# Table: formation energy, mean nearest-neighbour distance, effective electron mass and effective hole mass for crystals that contain sulfur

The table lists formation energy, mean nearest-neighbour distance, effective electron mass and effective hole mass for 9 crystals that contain sulfur, calculated with PW91 in VASP.

```
crystal      structure  formation energy (eV/atom)  mean nearest-neighbour distance (Å)  electron mass (mₑ)  hole mass (mₑ)
Zn6Te2Se3S        P3m1                     -0.6186                                2.483                 0.1           0.209
Mg2Zn4Se5S        P3m1                     -0.9093                                2.476                 0.1           0.393
Zn3TeSeS          P3m1                     -0.6236                                2.450                 0.1           0.205
Zn2CdHgS4         P3m1                     -0.5738                                2.430                 0.1           0.315
AlGa2InS6           R3                     -0.6430                                2.420                 0.1           0.651
AlGaS3             R3c                     -0.7843                                2.397                 0.2           0.635
Li2TaNbS6           R3                     -0.9648                                2.376                 0.6           0.753
SiTeS       I2_12_12_1                     -0.3050                                2.295                 0.5           0.754
K2ZnS2O6          R-3m                     -1.6152                                1.857                 0.5           6.914
```

A larger mean nearest-neighbour distance mostly comes with a smaller effective hole mass. Compare Zn6Te2Se3S with Zn3TeSeS: the mean nearest-neighbour distance of Zn6Te2Se3S is larger at 2.483 Å (against 2.450 Å), but its effective hole mass of 0.209 mₑ is larger than the 0.205 mₑ of Zn3TeSeS. Of all entries, K2ZnS2O6 shows the smallest mean nearest-neighbour distance, 1.857 Å, and Zn6Te2Se3S the largest mean nearest-neighbour distance, 2.483 Å.